Calculated volume per atom and Poisson's ratio across crystals that contain carbon

The table below lists the volume per atom and Poisson's ratio of 7 crystals that contain carbon, all calculated with PET-OMat-S in UPET 0.3.1.

| crystal | structure | volume per atom (Å³) | Poisson's ratio |
|---|---|---|---|
| PtSnPb4C4 | P3m1 | 20.203 | 0.389 |
| ZrMoSiC | R3m | 14.603 | 0.414 |
| TiMoC | P3m1 | 12.688 | 0.317 |
| TaNbMoC2 | R3m | 12.548 | 0.298 |
| Nb3CN2 | Amm2 | 11.932 | 0.269 |
| TaSi4C5 | R3m | 11.240 | 0.254 |
| Ta2CrW3C6 | Cm | 10.518 | 0.246 |

A higher Poisson's ratio mostly comes with a larger volume per atom in this table, though not in every case. Counterexample: ZrMoSiC, Poisson's ratio 0.414, volume per atom 14.603 Å³, against PtSnPb4C4, Poisson's ratio 0.389, volume per atom 20.203 Å³. The Poisson's ratio is higher for ZrMoSiC, the volume per atom smaller.

Of the crystals listed, 3 contain tantalum. Their mean Poisson's ratio is 0.266, while the others have a mean of 0.347. The highest Poisson's ratio in the table belongs to ZrMoSiC (0.414). The lowest Poisson's ratio belongs to Ta2CrW3C6 (0.246).